Below are 10 crystals of two elements. The density and volume per atom in the table come from optB86b-vdW calculations run in VASP. The calculations do not produce the mean atomic mass. It is taken from the formula.

| crystal | structure | mean atomic mass (u) | density (g/cm³) | volume per atom (Å³) |
|---|---|---|---|---|
| LiAu | CsCl type | 101.95 | 11.41 | 14.84 |
| Cu3Pd | Cu3Au type | 74.26 | 9.83 | 12.54 |
| WSi2 | I4/mmm | 80.00 | 9.77 | 13.60 |
| Rb2Hg7 | P-3m1 | 175.01 | 9.41 | 30.89 |
| InN | rock salt | 64.41 | 8.35 | 12.81 |
| GeSn | C2/m | 95.67 | 6.76 | 23.49 |
| VN | WC type | 32.47 | 6.35 | 8.50 |
| MoSi2 | P6_222 | 50.71 | 6.25 | 13.47 |
| InSe | P-6m2 | 96.90 | 5.42 | 29.70 |
| Si3Ge5 | P1 | 55.93 | 4.54 | 20.48 |

There is a tendency for the mean atomic mass to be higher where the volume per atom is larger. The trend breaks for GeSn and LiAu. Although GeSn has the larger volume per atom of the two (23.49 Å³ and 14.84 Å³), its mean atomic mass is lower, at 95.67 u against 101.95 u. The extremes of the volume per atom are Rb2Hg7 at 30.89 Å³ and VN at 8.50 Å³.